## Comparison of crystals of three elements by elastic constant C44 and bulk modulus

The 15 crystals of three elements in the table were treated with rVV10 in the unnamed code, and their elastic constant C44 and bulk modulus are given as calculated.

| crystal | C44 (GPa) | bulk modulus (GPa) |
|---|---|---|
| Ge4SeS3 (R3m) | 30 | 39.9 |
| Zr4Te7Se (P3m1) | 5 | 33.1 |
| HfTi2Se6 (P-31m) | 12 | 37.4 |
| Ga4BiSb3 (I4mm) | 12 | 30.7 |
| GeSnO2 (P4/nmm) | 22 | 42.8 |
| Mo4Te7Se (P3m1) | 16 | 41.3 |
| ZrTeSe (P6_3mc) | 5 | 33.5 |
| WMoTe4 (P-3m1) | 17 | 40.6 |
| NiPtO4 (P-3m1) | 17 | 78.5 |
| WMoTe4 (P-6m2) | 17 | 40.4 |
| ScSiS3 (P-31m) | 7 | 35.2 |
| Ga2Fe2O5 (P-3m1) | 41 | 104.1 |
| AlInP2 (P-4m2) | 49 | 69.8 |
| YInP2 (P4/mmm) | 24 | 74.2 |
| ZrSn3S8 (P-3m1) | 10 | 37.1 |

Ordered by bulk modulus, the crystals fall roughly into the same order of elastic constant C44. NiPtO4 is an exception: its bulk modulus is higher than that of Ge4SeS3 (78.5 GPa against 39.9 GPa), yet its elastic constant C44 is lower (17 GPa against 30 GPa). Comparing ScSiS3 with Ga4BiSb3 gives a further deviation, since ScSiS3 combines the higher bulk modulus (35.2 GPa, against 30.7 GPa for Ga4BiSb3) with the lower elastic constant C44 (7 GPa, against 12 GPa).